Computed mean nearest-neighbour distance, electron affinity and surface energy of films that contain arsenic

Below are the mean nearest-neighbour distance, electron affinity and surface energy of 14 films that contain arsenic. These were computed, not measured. We used PBEsol as run in VASP 6.6.1.

| crystal | crystal structure | film | mean nearest-neighbour distance (Å) | electron affinity (eV) | surface energy (J/m²) |
|---|---|---|---|---|---|
| AlInAsP(010) | Pm | 18.4 Å | 2.4366 | 4.3 | 0.7 |
| MgSnAs2(110) | I-42d | 8.6 Å | 2.5784 | 4.4 | 0.6 |
| Al2B2SbAs3(010) | Cm | 3.7 Å | 2.1315 | 4.0 | 0.6 |
| AlGaSbAs(11-20) | R3m | 12.6 Å | 2.5062 | 4.2 | 0.6 |
| Sb2AsS2(110) | C2/m | 11.0 Å | 2.4950 | 4.8 | 0.6 |
| Ga5SbAs2P2(010) | Cm | 4.0 Å | 2.3529 | 3.7 | 0.6 |
| Ga4InSbAs4(11-20) | R3m | 8.3 Å | 2.4783 | 4.0 | 0.6 |
| In3As2P(010) | Imm2 | 12.8 Å | 2.5708 | 4.2 | 0.5 |
| GaInAsN(11-20) | P3m1 | 7.5 Å | 2.0725 | 4.5 | 0.5 |
| GaIn4Sb3As2(11-20) | R3m | 6.7 Å | 2.6767 | 4.5 | 0.5 |
| Al2BiAs(11-20) | P3m1 | 6.4 Å | 2.5199 | 4.5 | 0.5 |
| InAs(11-20) | wurtzite | 8.6 Å | 2.6122 | 4.0 | 0.5 |
| GaInAs2(11-20) | P3m1 | 4.1 Å | 2.4492 | 3.8 | 0.4 |
| In5Sb3As2(11-20) | R3m | 9.0 Å | 2.7188 | 3.9 | 0.4 |

The electron affinity ranged from 3.7 eV for Ga5SbAs2P2(010) to 4.8 eV for Sb2AsS2(110). Knowing the surface energy did not help to predict the electron affinity here. The two were not clearly related.